### Crystals that contain rhodium: densities of states near the Fermi level

We calculated the densities of states near the Fermi level for 13 crystals that contain rhodium using LDA in GPAW 26.7.0, and the results are gathered in the table. The crystal structures were relaxed beforehand with r2SCAN, a different method from the one used for the values here. The mean atomic mass is not a calculated result. It follows directly from the chemical formula.

| crystal | DOS within 0.2 eV of the Fermi level (states/eV per atom) | mean atomic mass (u) |
|---|---|---|
| Zr2Rh (I4/mcm) | 1.4 | 95.12 |
| PdRh2 (Immm) | 1.8 | 104.08 |
| Ti2Rh (I4/mcm) | 1.6 | 66.21 |
| RhPb2 (I4/mcm) | 0.6 | 172.44 |
| Rh3Pb2Se2 (R-3m) | 0.5 | 125.87 |
| RhB (NiAs type) | 0.1 | 56.86 |
| RhPb (P6/mmm) | 0.4 | 155.06 |
| NiPt2Rh (P3m1) | 1.8 | 137.94 |
| Ti3Rh2Mo (P4/mmm) | 0.7 | 74.23 |
| Rh2Ru (Immm) | 1.0 | 102.30 |
| Rh7W (Fm-3m) | 0.9 | 113.03 |
| Al5Ni3CuRh (P4mm) | 0.4 | 47.74 |
| NiRh2 (Immm) | 1.7 | 88.17 |

The density of states near the Fermi level does not appear to depend in any clear way on the mean atomic mass for these crystals. PdRh2 and Rh2Ru have nearly the same mean atomic mass (104.08 u and 102.30 u), but their densities of states near the Fermi level differ clearly: 1.8 states/eV per atom against 1.0 states/eV per atom.